Volume per atom, density and formation energy for a set of crystals of space group Amm2

Below are 11 crystals of space group Amm2. Their volume per atom, density and formation energy come from PBEsol calculations run in GPAW. The mean atomic mass needs no calculation of the crystal. It is fixed by the chemical formula.

| crystal | mean atomic mass (u) | volume per atom (Å³) | density (g/cm³) | formation energy (eV/atom) |
|---|---|---|---|---|
| NbO2F | 36.0 | 14.9 | 4.01 | -2.819 |
| Ti2TaPd3Ge3 | 90.4 | 15.4 | 9.78 | -0.648 |
| Ca2AgGe | 65.2 | 24.8 | 4.36 | -0.451 |
| Ni2Pd4Ge3 | 84.6 | 13.8 | 10.18 | -0.431 |
| FeCoB2 | 34.1 | 7.7 | 7.35 | -0.429 |
| Hf2Ga3Au3 | 144.6 | 17.3 | 13.84 | -0.427 |
| Ga5Ag3 | 84.0 | 16.9 | 8.25 | -0.030 |
| Ni2Cu3Ag | 69.3 | 11.9 | 9.65 | 0.098 |
| Fe3Mo3Sn2 | 86.6 | 15.2 | 9.48 | 0.140 |
| ZrSi3Ge2C2 | 43.1 | 16.4 | 4.37 | 0.184 |
| RbIn3C5 | 54.4 | 26.0 | 3.47 | 0.865 |

- Of the crystals in the table, Hf2Ga3Au3 has the highest density, 13.84 g/cm³, and RbIn3C5 the lowest, 3.47 g/cm³.
- On the whole, the mean atomic mass rises with the density: where the density is higher, the mean atomic mass tends to be higher too.
- This does not hold for FeCoB2 against RbIn3C5. With 7.35 g/cm³ its density is higher than the 3.47 g/cm³ of RbIn3C5, but its mean atomic mass is lower: 34.1 u compared with 54.4 u.
- Why is RbIn3C5 less dense than FeCoB2 when its atoms are heavier? Its volume per atom is 26.0 Å³, compared with 7.7 Å³ for FeCoB2. Since density is mean atomic mass over volume per atom, this difference in volume decides the matter.